Below, the table shows the minimum direct gaps of 11 crystals that contain lithium, as we calculate them with HSE06 in VASP. The calculations use crystal structures that we relax beforehand with PBEsol. We do not calculate the mean atomic mass. We take it from the formula of each crystal.

```
crystal       structure  minimum direct gap (eV)  mean atomic mass (u)
Li2O              Pn-3m                     4.76                  10.0
Li8TiO6             R-3                     5.28                  13.3
LiMgN      half-Heusler                     3.64                  15.1
Li5SbO5            C2/m                     5.10                  21.5
Li8HfO6             R-3                     7.48                  22.0
Li7BiO6              R3                     3.75                  25.3
Li2BrCl            P3m1                     6.39                  32.3
LiCu3O2            R-3m                     2.68                  38.3
Li2TaNbO6            R3                     5.10                  38.4
LiNbS3             Amm2                     1.65                  39.2
LiTa2HO6             R3                     5.20                  46.6
```

Sorting the crystals by mean atomic mass does not bring the minimum direct gap into any clear order. LiCu3O2 and Li2TaNbO6 have nearly the same mean atomic mass (38.3 u and 38.4 u), but their minimum direct gaps differ clearly (2.68 eV and 5.10 eV).